The minimum direct gap and effective electron mass of 14 crystals of three elements were calculated with PBEsol, using FLEUR MaX-R8.1, and are given in the table. The input structures are PBE relaxed structures. The mean atomic mass is fixed by the formula and is not a result of the runs.

| crystal | minimum direct gap (eV) | electron mass (mₑ) | mean atomic mass (u) |
|---|---|---|---|
| RbBiS2 (R-3m) | 1.65 | 0.233 | 89.6 |
| HfPtGe (half-Heusler) | 1.06 | 0.263 | 148.7 |
| YGa2N3 (P-3m1) | 1.32 | 0.282 | 45.1 |
| LiCuCl2 (P4/mmm) | 1.66 | 0.289 | 35.3 |
| Sc4InN5 (Immm) | 0.76 | 0.301 | 36.5 |
| KNaO (half-Heusler) | 1.89 | 0.351 | 26.0 |
| GeSnO3 (Amm2) | 2.08 | 0.352 | 47.9 |
| Cs3Rb2Cl5 (P4/mmm) | 4.73 | 0.363 | 74.7 |
| HfGeO4 (P-42_1m) | 2.23 | 0.384 | 52.5 |
| ScInO3 (R3c) | 2.63 | 0.386 | 41.6 |
| CsCdF3 (cubic perovskite) | 4.01 | 0.401 | 60.5 |
| MgZnF4 (Cmmm) | 4.77 | 0.501 | 27.6 |
| Na5AgF6 (P2/m) | 2.45 | 0.683 | 28.1 |
| LaLuO3 (I4/mcm) | 2.27 | 0.938 | 72.4 |

On the whole, minimum direct gap follows effective electron mass: the larger the effective electron mass, the larger the minimum direct gap, with exceptions. One exception: the effective electron mass of LaLuO3 is larger than that of Cs3Rb2Cl5, 0.938 mₑ against 0.363 mₑ, yet its minimum direct gap, 2.27 eV, is smaller than 4.73 eV. Minimum direct gap averages 3.74 eV over the 3 crystals that contain fluorine and 2.03 eV over the remaining ones. MgZnF4 has the largest minimum direct gap at 4.77 eV. Sc4InN5 has the smallest minimum direct gap at 0.76 eV.